Table of defect formation energy and density of states near the Fermi level for point defects in crystals that contain titanium

The defect formation energy and density of states near the Fermi level given here for 7 point defects in crystals that contain titanium come from PBEsol calculations in GPAW 26.7.0.

| crystal | crystal structure | defect | defect formation energy (eV) | DOS within 0.4 eV of the Fermi level (states/eV per atom) |
|---|---|---|---|---|
| TiTa2C3 | I4/mmm | Ti vacancy, cell of 29 atoms | 6.088 | 0.261 |
| ZrTiN2 | Pmmn | Ti vacancy, cell of 31 atoms | 3.759 | 0.373 |
| TiBe12 | I4/mmm | Be vacancy (12-fold site), cell of 25 atoms | 1.532 | 0.223 |
| TiTaAl6 | P-6m2 | Ti-on-Al antisite (site 1 of 2), cell of 24 atoms | −0.345 | 0.589 |
| HfTi3Be4Si4 | P2/m | Ti vacancy (site 3 of 3), cell of 23 atoms | 3.619 | 0.360 |
| Ti3Al5 | Pmmm | Ti-on-Al antisite (site 2 of 4), cell of 32 atoms | 0.161 | 0.711 |
| HfTiSi4 | Amm2 | Ti-on-Si antisite (site 4 of 4), cell of 30 atoms | 1.311 | 0.380 |

Where the defect formation energy is higher, the density of states near the Fermi level is mostly lower. Against this, the Ti vacancy in ZrTiN2 has a higher defect formation energy than the Be vacancy in TiBe12 (3.759 eV against 1.532 eV) but a higher density of states near the Fermi level (0.373 states/eV per atom against 0.223 states/eV per atom).